The table below lists Debye temperature and minimum optical phonon frequency for 10 crystals that contain selenium, calculated with MACE-MPA-0 in MACE 0.3.16.

| crystal | structure | elastic Debye temperature (K) | min. optical phonon at Γ (cm⁻¹) |
|---|---|---|---|
| TiPtSn2Se8 | C2/m | 170 | -60.1 |
| Mg3HgSeS3 | P3m1 | 244 | 32.2 |
| ScInSe3 | Cm | 190 | 40.0 |
| AlGa2InSe6 | Cm | 216 | 47.1 |
| ZrSnPb2Se6 | Cm | 111 | 24.7 |
| Sn2Se3S | R-3m | 217 | 49.4 |
| LiGaSe2 | I-42d | 239 | 69.2 |
| MgAlGaSe4 | R3m | 223 | 35.6 |
| TlAgSe2 | P3m1 | 121 | 23.2 |
| OsTeSe | Pmn2_1 | 324 | 87.2 |

The table shows a tendency for minimum optical phonon frequency to be higher where Debye temperature is higher. Mg3HgSeS3 and AlGa2InSe6 run against this tendency. Mg3HgSeS3 has the higher Debye temperature, 244 K against 216 K, yet its minimum optical phonon frequency is lower: 32.2 cm⁻¹ against 47.1 cm⁻¹. TiPtSn2Se8 and ZrSnPb2Se6 also break the tendency. TiPtSn2Se8 has the higher Debye temperature of the two, 170 K against 111 K, but its minimum optical phonon frequency of -60.1 cm⁻¹ is lower than the 24.7 cm⁻¹ of ZrSnPb2Se6. Of the crystals, 3 contain tin. Their Debye temperature averages 166 K, against 222 K for the remainder. Read negative frequencies in the table as imaginary modes. A structure with an imaginary mode is not stable in the form listed.